Here we collect the mean nearest-neighbour distance, net spin moment per atom and degree of spin polarisation near the Fermi level of 7 crystals of space group I4/mmm. Every value was calculated with PBE, using VASP 6.6.1.

| crystal | mean nearest-neighbour distance (Å) | net moment per atom (μB) | degree of spin polarisation (%) |
|---|---|---|---|
| MnNi4Cu3 | 2.52 | 0.6 | 26.61 |
| Ni5B | 2.08 | 0.2 | 39.68 |
| TiCo3 | 2.54 | 0.8 | 67.92 |
| GdNi2B2C | 1.87 | 1.2 | 8.93 |
| Ni2CuO3 | 2.06 | 0.5 | 33.50 |
| MnNi4 | 2.50 | 1.1 | 55.24 |
| YCo2Pb2 | 2.72 | 0.3 | 0.79 |

Sorting by net spin moment per atom leaves the degree of spin polarisation near the Fermi level scattered without a clear pattern. The degree of spin polarisation near the Fermi level ranges from 0.79 % for YCo2Pb2 up to 67.92 % for TiCo3.